The table below lists the heat capacity at 300 K, mean nearest-neighbour distance and transverse speed of sound of 7 crystals of space group Imm2, all calculated with PBEsol in Quantum ESPRESSO 7.5.

| crystal | isobaric heat capacity at 300 K (J/(K·mol of atoms)) | mean nearest-neighbour distance (Å) | transverse speed of sound (km/s) |
|---|---|---|---|
| B3P2N | 13.6 | 1.7145 | 7.76 |
| Mg4H5F3 | 15.0 | 1.9520 | 4.24 |
| AlB2P3 | 17.3 | 2.0319 | 5.80 |
| B3Sb2As | 18.3 | 2.1359 | 4.05 |
| Sc3AlN4 | 18.3 | 2.0430 | 4.51 |
| Al2BP3 | 19.2 | 2.1133 | 4.94 |
| BaSrLi2P2 | 22.9 | 2.7613 | 3.07 |

The transverse speed of sound is highest for B3P2N and lowest for BaSrLi2P2, at 7.76 km/s and 3.07 km/s respectively. The transverse speed of sound and the mean nearest-neighbour distance run roughly against each other in this table, in that a higher transverse speed of sound usually comes with a smaller mean nearest-neighbour distance. Comparing Al2BP3 and Mg4H5F3 shows an exception. The transverse speed of sound is higher for Al2BP3 (4.94 km/s) than for Mg4H5F3 (4.24 km/s). The mean nearest-neighbour distance, however, is larger for Al2BP3 (2.1133 Å) than for Mg4H5F3 (1.9520 Å). Taking only the 4 crystals that contain boron, the mean transverse speed of sound is 5.64 km/s. For the others it is 3.94 km/s.